## Point defects in crystals that contain titanium: distance to the site's neighbours and change in volume per atom

This table holds distance to the site's neighbours and change in volume per atom for 7 point defects in crystals that contain titanium, each obtained from CHGNet 0.3.0+D3(BJ) calculations run in the chgnet package.

| crystal | crystal structure | defect | mean distance to neighbours (Å) | change in volume (%) |
|---|---|---|---|---|
| ZrTi2S6 | P-3m1 | Bi-doped, cell of 36 atoms | 2.708 | 1.410 |
| TiSnSeS3 | P3m1 | 16.7% As | 2.569 | -1.155 |
| TiSn2Se6 | P-3m1 | 16.7% P | 2.428 | -3.610 |
| Zr2HfTiO8 | I-42m | Nb-doped, cell of 60 atoms | 2.130 | -0.540 |
| HfTiO4 | I4_1md | Sn-doped, cell of 36 atoms | 2.075 | 1.380 |
| TiBr4 | C2/c | 6.25% S | 2.062 | -0.131 |
| ZrHfTiGeO8 | Pm | 6.25% N | 2.012 | 0.527 |

Knowing the distance to the site's neighbours of an entry says little about its change in volume per atom in this table. Bi-doped ZrTi2S6 has the largest change in volume per atom in the table, 1.410 %, and TiSn2Se6 with 16.7% P the smallest, -3.610 %.